### Calculated longitudinal speed of sound, band gap, elastic constant C11 and Poisson's ratio for crystals that contain calcium

For 8 crystals that contain calcium, longitudinal speed of sound, band gap, elastic constant C11 and Poisson's ratio were calculated with PBEsol using the unnamed plane-wave code. The results are given below.

```json
[
  {"crystal": "CaCoNiSn2 (I-4m2)", "longitudinal speed of sound (km/s)": 4.024, "band gap (eV)": 0.00, "C11 (GPa)": 110.39, "Poisson's ratio": 0.3787},
  {"crystal": "Ca6SiGeN2 (Fm-3m)", "longitudinal speed of sound (km/s)": 6.372, "band gap (eV)": 0.00, "C11 (GPa)": 110.65, "Poisson's ratio": 0.2244},
  {"crystal": "Ca3Ag3SbAs2 (P-62m)", "longitudinal speed of sound (km/s)": 4.428, "band gap (eV)": 0.00, "C11 (GPa)": 113.37, "Poisson's ratio": 0.2548},
  {"crystal": "Ca6BiSbN2 (Fm-3m)", "longitudinal speed of sound (km/s)": 5.419, "band gap (eV)": 0.32, "C11 (GPa)": 130.08, "Poisson's ratio": 0.1658},
  {"crystal": "SrCaCu2P2 (P-3m1)", "longitudinal speed of sound (km/s)": 5.649, "band gap (eV)": 0.00, "C11 (GPa)": 182.28, "Poisson's ratio": 0.2235},
  {"crystal": "CaLa2MnO6 (R-3)", "longitudinal speed of sound (km/s)": 5.726, "band gap (eV)": 1.81, "C11 (GPa)": 235.23, "Poisson's ratio": 0.3391},
  {"crystal": "BaCaTi2O6 (Fm-3m)", "longitudinal speed of sound (km/s)": 8.123, "band gap (eV)": 1.85, "C11 (GPa)": 339.32, "Poisson's ratio": 0.2427},
  {"crystal": "Ca2TaAlO6 (Fm-3m)", "longitudinal speed of sound (km/s)": 7.671, "band gap (eV)": 3.59, "C11 (GPa)": 346.87, "Poisson's ratio": 0.2559}
]
```

Crystals with a higher elastic constant C11 mostly have a larger band gap as well. SrCaCu2P2 and Ca6BiSbN2 deviate from this tendency. SrCaCu2P2 has the higher elastic constant C11 of the two (182.28 GPa against 130.08 GPa), yet its band gap is smaller than that of Ca6BiSbN2 (0.00 eV against 0.32 eV). The 3 crystals that contain oxygen have a mean band gap of 2.42 eV. The others have a mean of 0.06 eV. Calculations of this kind do not show whether all of these crystals can be made. Some of them exist only on paper.